The table below lists the surface energy and mean nearest-neighbour distance of 10 films that contain caesium, which I calculated with PET-MAD-S 1.6 in UPET 0.3.1.

| crystal | crystal structure | film | surface energy (J/m²) | mean nearest-neighbour distance (Å) |
|---|---|---|---|---|
| CsYHgSe3(110) | Cmcm | 4.1 Å | 0.450 | 2.75 |
| Cs2Rb2Se3S3(010) | Cm | 8.0 Å | 0.238 | 2.69 |
| CsCl(110) | rock salt | 9.7 Å | 0.225 | 3.36 |
| Cs2S3(100) | Cmc2_1 | 11.4 Å | 0.200 | 2.63 |
| Cs2Te(001) | Pnma | 11.4 Å | 0.193 | 3.69 |
| Cs2IF(100) | P4/mbm | 13.1 Å | 0.161 | 3.10 |
| CsKSiF6(110) | F-43m | 6.1 Å | 0.151 | 1.95 |
| CsReN2F2(001) | C2/c | 12.2 Å | 0.112 | 1.99 |
| CsTlICl(110) | P4mm | 14.1 Å | 0.097 | 3.16 |
| Cs2RbI3(110) | I4/mmm | 15.1 Å | 0.096 | 3.75 |

Within this set, the mean nearest-neighbour distance and the surface energy vary without any evident connection.